Crystals that contain zirconium and their formation energy, c-axis product of resistivity and mean free path and mean nearest-neighbour distance

Set out below are the formation energy, c-axis product of resistivity and mean free path and mean nearest-neighbour distance of 10 crystals that contain zirconium. Every value was calculated with GPAW 26.7.0, using PBE.

```
crystal,formation energy (eV/atom),c-axis product of resistivity and mean free path (×10⁻¹⁶ Ω m²),mean nearest-neighbour distance (Å)
ZrTiC (R3m),-0.660,22.0,2.185
ZrTaGe2 (R-3m),-0.346,14.9,2.661
ZrVC2 (P4/mmm),-0.507,7.8,2.209
ZrBe5 (R32),0.335,22.0,2.333
ZrWGe (P3m1),0.121,25.7,2.651
ZrTaC2 (R-3m),-0.852,9.6,2.271
ZrGa3 (I4/mmm),-0.506,16.6,2.771
ZrMoSi2 (R-3m),-0.258,35.7,2.556
ZrTiC2 (P4/mmm),-0.826,25.6,2.263
ZrHfC2 (P4/mmm),-0.964,28.5,2.339
```

No crystal in the table exceeds ZrMoSi2 in c-axis product of resistivity and mean free path (35.7 ×10⁻¹⁶ Ω m²), and none falls below ZrVC2 (7.8 ×10⁻¹⁶ Ω m²). No evident connection between the mean nearest-neighbour distance and the c-axis product of resistivity and mean free path emerges from these values. Although the mean nearest-neighbour distance of ZrTaC2, 2.271 Å, is close to that of ZrTiC2, 2.263 Å, their c-axis products of resistivity and mean free path differ markedly, at 9.6 ×10⁻¹⁶ Ω m² and 25.6 ×10⁻¹⁶ Ω m².